The band gap and maximum atomic spin moment tabulated here were calculated for 9 crystals of space group C2/m. The calculations used rSCAN and were run in VASP. Structural relaxation was carried out separately, with PBEsol, before the present calculations were run. Unlike the other columns, the mean atomic mass is taken from the formula rather than from the calculations.

```
crystal     mean atomic mass (u)  band gap (eV)  max. spin moment of an atom (μB)
Li2VO2                      19.4           1.77                             2.489
KCrO2                       30.8           2.50                             2.825
RbSrFe4As4                  69.6           0.00                             2.303
CrAuO2                      70.2           1.20                             2.801
VPt2Te2Se4                 112.5           0.00                             1.749
LiCrO2                      22.7           2.55                             2.770
NaCrO2                      26.7           2.58                             2.811
NaFeO2                      27.7           0.88                             4.055
MnAu                       126.0           0.00                             3.987
```

Moving down the group within the series LiCrO2 2.55 eV, NaCrO2 2.58 eV, KCrO2 2.50 eV, the band gap goes up at some steps and down at others. Taken as a whole, the table suggests that a lower mean atomic mass usually accompanies a larger band gap. An exception is NaCrO2 compared with Li2VO2: although the band gap of NaCrO2 is larger (2.58 eV against 1.77 eV), its mean atomic mass is higher (26.7 u against 19.4 u). Averaged over the 6 crystals that contain oxygen, the band gap is 1.91 eV. For the remaining crystals the average is 0.00 eV.